A table of net spin moment per atom and lattice parameter c for crystals of space group P-62m that contain carbon

Here we have 9 crystals of space group P-62m that contain carbon. For each one the table gives the net spin moment per atom and lattice parameter c. These are calculated values, from PBE runs in VASP 6.6.1.

```
crystal     net moment per atom (μB)  c (Å)
V3FeP2C                        0.000   3.17
V3MnP2C                        0.222   3.17
V4P2C                          0.000   3.16
Mn4As2C                        1.139   3.14
Zn3Ni9B2C3                     0.000   2.77
Mn4P2C                         1.016   3.07
Ni3Ir9C5                       0.209   2.80
TiCrNi2C2                      0.158   3.23
Fe9Cu3C5                       0.718   2.61
```

Now compare lattice parameter c and net spin moment per atom. In this table there is no clear relation between them. A similar lattice parameter c does not mean a similar net spin moment per atom. V4P2C and Mn4As2C show this. The lattice parameter c is 3.16 Å against 3.14 Å, but the net spin moment per atom is 0.000 μB against 1.139 μB. Now group the crystals. Take the 3 that contain manganese. Their net spin moment per atom averages 0.792 μB. For the rest, the average is 0.181 μB.